Values of mean nearest-neighbour distance and formation energy in crystals that contain gallium

For 10 crystals that contain gallium, the mean nearest-neighbour distance and formation energy were calculated with rev-vdW-DF2 in VASP 6.6.1 and are given below. No calculation is involved in the mean atomic mass. It is fixed by the formula.

```
crystal      structure  mean atomic mass (u)  mean nearest-neighbour distance (Å)  formation energy (eV/atom)
GaBN2             P3m1                  27.1                                1.698                      0.0431
Al2Ga3As2N3        R3m                  45.5                                2.030                     -0.2161
GaInTe2             Cm                 109.9                                2.720                     -0.2530
GaSbTeSe2         P3m1                  95.4                                2.798                     -0.2543
GaB2N3           P-6m2                  22.2                                1.634                     -0.2835
GaBiTeSe2         P3m1                 112.8                                2.832                     -0.2939
GaInTeSe2           Cm                  94.0                                2.662                     -0.3463
GaIn3Te2SeS         Cm                  97.6                                2.654                     -0.3996
Sc2GaAg         P4/mmm                  66.9                                2.924                     -0.4792
CrGaS2Br2         Pmm2                  57.6                                2.453                     -0.8455
```

Where the mean nearest-neighbour distance is larger, the mean atomic mass is usually higher too. The trend does not hold for Sc2GaAg compared with GaInTe2. With a mean nearest-neighbour distance of 2.924 Å against 2.720 Å, Sc2GaAg still has the lower mean atomic mass, 66.9 u against 109.9 u. The mean nearest-neighbour distance ranges from 1.634 Å for GaB2N3 to 2.924 Å for Sc2GaAg.